# Calculated density of states near the Fermi level and work function of single layers

For 10 single layers, the density of states near the Fermi level and work function were calculated with LDA using GPAW 26.7.0, and the results are gathered in the following table. The calculations start from crystal structures that had already been relaxed with PBE+D3(BJ).

```
crystal	DOS within 0.2 eV of the Fermi level (states/eV per atom)	work function (eV)
TiSe2	0.31	5.565
Sb4As3Br3	0.13	4.953
ZrHfTaSe6	0.41	5.264
HfSnSe4	0.21	6.023
VMoS4	0.55	6.172
YCBr	0.27	4.939
ZrTi2SnTe8	0.43	5.116
ZrHfAs2Br2	0.23	5.118
Ta2WS6	0.55	6.131
LaBr2	1.47	4.299
```

No clear relation between the density of states near the Fermi level and the work function emerges from these results. Within this set, LaBr2 has the highest density of states near the Fermi level, at 1.47 states/eV per atom, whereas Sb4As3Br3 has the lowest density of states near the Fermi level, at 0.13 states/eV per atom.